The band gap and effective electron mass below were calculated for 8 crystals that contain selenium with r2SCAN+D4, using VASP 6.6.1. Structures were relaxed beforehand with PBE.

\begin{tabular}{lrrr}
\hline
crystal & structure & band gap (eV) & electron mass (mₑ) \\
\hline
Sr3Se2S & P-6m2 & 2.6 & 0.65 \\
Ba3Se2S & P-6m2 & 2.4 & 0.64 \\
Mg3Se2S & P-6m2 & 2.4 & 0.48 \\
Na2LiGa3Se3S3 & P31m & 1.3 & 0.45 \\
NaLi2Ga3Se3S3 & P31m & 1.2 & 0.42 \\
Na2Li2Se3O & P3m1 & 0.4 & 0.41 \\
Mg4Te2SeS & P4mm & 1.5 & 0.29 \\
Na2Li2TeSe3 & P3m1 & 0.4 & 0.27 \\
\hline
\end{tabular}

Crystals with a larger effective electron mass mostly have a larger band gap as well. NaLi2Ga3Se3S3 and Mg4Te2SeS break the pattern. The effective electron mass of NaLi2Ga3Se3S3 is larger (0.42 mₑ against 0.29 mₑ), but its band gap is smaller (1.2 eV against 1.5 eV). The 4 crystals that contain sodium have a mean effective electron mass of 0.39 mₑ. The others average 0.52 mₑ. The effective electron mass is largest for Sr3Se2S, at 0.65 mₑ, and smallest for Na2Li2TeSe3, at 0.27 mₑ.